Summary of computed band gap, transverse speed of sound, elastic constant C44 and elastic constant C13 for crystals that contain magnesium

For 9 crystals that contain magnesium, the band gap, transverse speed of sound, elastic constant C44 and elastic constant C13 were calculated with PBEsol using VASP 6.6.1. The results are given in the table below.

```
crystal   structure  band gap (eV)  transverse speed of sound (km/s)  C44 (GPa)  C13 (GPa)
MgZnPI         P3m1           0.77                             1.744        6.5      10.90
Y3Mg2Al       P-3m1           0.00                             2.849       27.1      16.05
MgZn5Te6       P3m1           1.25                             1.979       16.8      27.77
SrMgSi       P4/nmm           0.00                             3.267       32.9      28.73
Mg4Se3S        P3m1           2.65                             2.245       14.3      37.38
MgAl         P4/mmm           0.00                             3.838       32.9      39.31
MgTiSe3         R-3           0.23                             2.398       26.5      46.36
MgZn3Se4      I-42m           1.52                             2.231       32.9      50.61
MgTiPt2      P4/mmm           0.00                             2.538      100.5     116.95
```

In most cases, a higher elastic constant C44 was accompanied by a higher elastic constant C13. The trend was broken by Y3Mg2Al and Mg4Se3S: although the elastic constant C44 was higher for Y3Mg2Al (27.1 GPa) than for Mg4Se3S (14.3 GPa), the elastic constant C13 of Y3Mg2Al was lower, at 16.05 GPa against 37.38 GPa. Of the crystals in the table, MgTiPt2 had the highest elastic constant C44 (100.5 GPa) and MgZnPI the lowest elastic constant C44 (6.5 GPa).